Calculated values of minimum direct gap, density, volume per atom and lattice parameter b for 14 crystals of space group Amm2 that contain oxygen follow. Method: AM05, program: SIESTA 5.4.2.

| crystal | minimum direct gap (eV) | density (g/cm³) | volume per atom (Å³) | b (Å) |
|---|---|---|---|---|
| TaPb2SbO6 | 0.870 | 8.4 | 16.138 | 6.153 |
| MgZn3O4 | 1.484 | 4.7 | 12.496 | 7.809 |
| NbSn2BiO6 | 2.213 | 6.2 | 17.021 | 6.462 |
| SrTiO3 | 2.271 | 5.1 | 11.902 | 5.522 |
| BaCaTi2O6 | 2.443 | 5.0 | 12.168 | 5.568 |
| BaTi2PbO6 | 2.475 | 7.1 | 12.629 | 5.644 |
| KNbO3 | 2.680 | 4.6 | 12.895 | 5.690 |
| CaTiO3 | 2.772 | 3.9 | 11.501 | 5.439 |
| NaNbO3 | 2.845 | 4.4 | 12.447 | 5.605 |
| Ca2NbBiO6 | 3.164 | 3.7 | 21.169 | 6.007 |
| Sr2NbBiO6 | 3.330 | 4.1 | 23.155 | 6.181 |
| Li2TaNbO6 | 3.357 | 4.5 | 14.200 | 6.633 |
| KLaHf2O6 | 3.627 | 7.6 | 13.773 | 5.770 |
| Sr2ZrHfO6 | 3.769 | 6.4 | 14.000 | 5.815 |

A larger volume per atom tends to go with a larger lattice parameter b in this set. Compare Ca2NbBiO6 with MgZn3O4: volume per atom 21.169 Å³ and 12.496 Å³, lattice parameter b 6.007 Å and 7.809 Å. Here the larger volume per atom comes with the smaller lattice parameter b.

A pair close in volume per atom is MgZn3O4 and BaTi2PbO6 (12.496 Å³, 12.629 Å³). Their lattice parameters b are 7.809 Å and 5.644 Å. Of all entries, MgZn3O4 reaches the largest lattice parameter b (7.809 Å), while CaTiO3 has the smallest (5.439 Å). 4 entries contain titanium. Their lattice parameter b averages 5.543 Å, compared with 6.213 Å for the others.